## Crystals that contain rubidium: refractive index and maximum zone-centre phonon frequency without LO shift

This table lists refractive index and maximum zone-centre phonon frequency without LO shift for 10 crystals that contain rubidium. All values were calculated with PBEsol in Quantum ESPRESSO 7.5.

```
crystal,structure,long-wavelength refractive index,"max. phonon at Γ, no LO shift (cm⁻¹)"
RbF,zinc blende,1.36,179.75
RbCl,rock salt,1.55,114.05
Rb3BrCl2,P-3m1,1.57,146.84
CsRbIBr,P4/mmm,1.65,84.79
CsRbNaYCl6,F-43m,1.67,288.93
RbMgHBr2,Pmmm,1.86,1261.03
CsRbGe2Br6,Pm,1.90,220.00
RbScO2,R-3m,2.02,516.05
RbAuBr4,P2_1/c,2.12,250.69
RbTaO3,cubic perovskite,2.40,489.78
```

Where the maximum zone-centre phonon frequency without LO shift is higher, the refractive index is usually higher too. RbF and CsRbIBr run against this tendency. The maximum zone-centre phonon frequency without LO shift of RbF is higher, at 179.75 cm⁻¹ against 84.79 cm⁻¹. Yet its refractive index is lower, at 1.36 against 1.65.